For 14 point defects in crystals that contain indium, the change in volume per atom, density of states near the Fermi level and distance to the site's neighbours were calculated with r2SCAN in VASP. The results are given in the following table.

<table>
<tr><th>crystal</th><th>crystal structure</th><th>defect</th><th>change in volume (%)</th><th>DOS within 0.4 eV of the Fermi level (states/eV per atom)</th><th>mean distance to neighbours (Å)</th></tr>
<tr><td>InTe</td><td>rock salt</td><td>Pb-doped, cell of 32 atoms</td><td>1.030</td><td>0.43</td><td>3.18</td></tr>
<tr><td>GaIn2Te3</td><td>P-3m1</td><td>12.5% Sn</td><td>0.748</td><td>0.41</td><td>3.12</td></tr>
<tr><td>In2TeSe</td><td>R-3m</td><td>Cl-doped, cell of 28 atoms</td><td>1.520</td><td>0.45</td><td>3.11</td></tr>
<tr><td>GaInTe2</td><td>R-3m</td><td>Cd-doped, cell of 28 atoms</td><td>−0.611</td><td>0.39</td><td>3.04</td></tr>
<tr><td>Ti2InC</td><td>P6_3/mmc</td><td>25% Ag</td><td>−1.497</td><td>0.45</td><td>3.03</td></tr>
<tr><td>Na3In2Ag</td><td>Fd-3m</td><td>Cd-doped, cell of 24 atoms</td><td>1.681</td><td>0.33</td><td>3.02</td></tr>
<tr><td>InP</td><td>rock salt</td><td>Sb-doped, cell of 32 atoms</td><td>2.303</td><td>0.46</td><td>2.92</td></tr>
<tr><td>In2Pt</td><td>antifluorite</td><td>Au-doped, cell of 24 atoms</td><td>0.866</td><td>0.39</td><td>2.84</td></tr>
<tr><td>Li2InAg</td><td>F-43m</td><td>Cu-doped, cell of 32 atoms</td><td>−1.388</td><td>0.32</td><td>2.74</td></tr>
<tr><td>InAuSb2</td><td>P3m1</td><td>Ga-doped, cell of 36 atoms</td><td>0.344</td><td>0.55</td><td>2.70</td></tr>
<tr><td>AlInSbAs</td><td>R3m</td><td>14.3% Si</td><td>−0.382</td><td>0.40</td><td>2.69</td></tr>
<tr><td>GaIn2SbAs2</td><td>P3m1</td><td>12.5% Sn</td><td>1.291</td><td>0.12</td><td>2.68</td></tr>
<tr><td>InAuO2</td><td>R-3m</td><td>12.5% N</td><td>−0.395</td><td>0.35</td><td>2.12</td></tr>
<tr><td>In6PN5</td><td>P3m1</td><td>5.56% Sn</td><td>0.467</td><td>0.08</td><td>2.12</td></tr>
</table>

At 2.303 %, the change in volume per atom of Sb-doped InP is the largest in this set. That of Ti2InC with 25% Ag, at −1.497 %, is the smallest. No clear relation between distance to the site's neighbours and change in volume per atom is apparent in this table. The distance to the site's neighbours is nearly the same for Ti2InC with 25% Ag and Cd-doped Na3In2Ag (3.03 Å and 3.02 Å), but their changes in volume per atom differ clearly, at −1.497 % and 1.681 %.